# Exercise: comparing maximum zone-centre phonon frequency without LO shift, density and mean nearest-neighbour distance across crystals of two elements

We start from a table of 8 crystals of two elements. The columns give the maximum zone-centre phonon frequency without LO shift, density and mean nearest-neighbour distance, which were obtained from SCAN calculations run in VASP 6.6.1. One column is different: the mean atomic mass is simply taken from the formula of each crystal.

```json
[
  {"crystal": "K3Sb (Fm-3m)", "mean atomic mass (u)": 59.8, "max. phonon at Γ, no LO shift (cm⁻¹)": 123.7, "density (g/cm³)": 2.64, "mean nearest-neighbour distance (Å)": 3.6533},
  {"crystal": "BiTe (rock salt)", "mean atomic mass (u)": 168.3, "max. phonon at Γ, no LO shift (cm⁻¹)": 104.4, "density (g/cm³)": 8.43, "mean nearest-neighbour distance (Å)": 3.2125},
  {"crystal": "HfTa (P4/mmm)", "mean atomic mass (u)": 179.7, "max. phonon at Γ, no LO shift (cm⁻¹)": 94.5, "density (g/cm³)": 15.35, "mean nearest-neighbour distance (Å)": 2.8914},
  {"crystal": "InSb (zinc blende)", "mean atomic mass (u)": 118.3, "max. phonon at Γ, no LO shift (cm⁻¹)": 155.2, "density (g/cm³)": 5.65, "mean nearest-neighbour distance (Å)": 2.8262},
  {"crystal": "CdTe (zinc blende)", "mean atomic mass (u)": 120.0, "max. phonon at Γ, no LO shift (cm⁻¹)": 137.7, "density (g/cm³)": 5.74, "mean nearest-neighbour distance (Å)": 2.8253},
  {"crystal": "AgCl (rock salt)", "mean atomic mass (u)": 71.7, "max. phonon at Γ, no LO shift (cm⁻¹)": 118.7, "density (g/cm³)": 5.66, "mean nearest-neighbour distance (Å)": 2.7599},
  {"crystal": "SiGe (P-6m2)", "mean atomic mass (u)": 50.4, "max. phonon at Γ, no LO shift (cm⁻¹)": 481.5, "density (g/cm³)": 3.96, "mean nearest-neighbour distance (Å)": 2.3743},
  {"crystal": "MgO (wurtzite)", "mean atomic mass (u)": 20.2, "max. phonon at Γ, no LO shift (cm⁻¹)": 547.0, "density (g/cm³)": 2.88, "mean nearest-neighbour distance (Å)": 1.9631}
]
```

The highest density in the table belongs to HfTa (15.35 g/cm³). The lowest belongs to K3Sb (2.64 g/cm³). In most rows, the mean atomic mass is higher when the density is higher. This is a tendency rather than a strict rule. A departure from this is found for AgCl and InSb. Although the density of AgCl is higher (5.66 g/cm³ versus 5.65 g/cm³), its mean atomic mass is lower (71.7 u versus 118.3 u).